Films with (11-20) faces: density of states near the Fermi level and work function

10 films with (11-20) faces listed. Their density of states near the Fermi level and work function were calculated with revPBE, run in VASP. Structures were relaxed beforehand with a different method, PBEsol.

| crystal | crystal structure | film | DOS within 0.2 eV of the Fermi level (states/eV per atom) | work function (eV) |
|---|---|---|---|---|
| TaN(11-20) | WC type | 7.3 Å | 0.5 | 4.3 |
| SrZnGaPt(11-20) | R3m | 10.9 Å | 0.5 | 3.4 |
| NbN(11-20) | WC type | 10.3 Å | 0.4 | 3.9 |
| Si2GeC(11-20) | R3m | 7.0 Å | 0.2 | 4.6 |
| Si2As3P5(11-20) | – | 9 Å, Si at the surface | 0.5 | 4.9 |
| PdPtTe2(11-20) | R3m | 8.0 Å | 0.7 | 4.7 |
| PtTe2(11-20) | CdI2 type | 10.1 Å | 0.5 | 4.7 |
| AlCoRh(11-20) | P3m1 | 4.0 Å | 1.0 | 4.1 |
| FeCo2(11-20) | P-3m1 | 6.2 Å | 1.1 | 4.2 |
| VGaC2(11-20) | P3m1 | 8.4 Å | 0.4 | 3.9 |

The work function of Si2As3P5(11-20) is the largest here, 4.9 eV. That of SrZnGaPt(11-20) is the smallest, 3.4 eV. Work function shows no clear dependence on density of states near the Fermi level in these rows.